Crystals that contain phosphorus: band gaps

For 7 crystals that contain phosphorus, I calculated the band gaps with TASK in GPAW. The results are in the table below. The crystal structures had been relaxed beforehand with HSE06. The column for mean atomic mass requires no calculation, since it follows from the formula.

| crystal | band gap (eV) | mean atomic mass (u) |
|---|---|---|
| MgPbP2 (I-42d) | 1.318 | 73.36 |
| CdP2 (Pna2_1) | 2.169 | 58.12 |
| ZnGeP2 (I-42d) | 1.872 | 49.99 |
| Ag3P (ReO3 type) | 2.130 | 88.65 |
| MgBe3Ge4P8 (C2) | 1.527 | 36.85 |
| InP (wurtzite) | 1.862 | 72.90 |
| Na3P (ReO3 type) | 1.757 | 24.99 |

As far as this table shows, the band gap gives no clear indication of the mean atomic mass. The band gap is largest for CdP2 and smallest for MgPbP2, at 2.169 eV and 1.318 eV.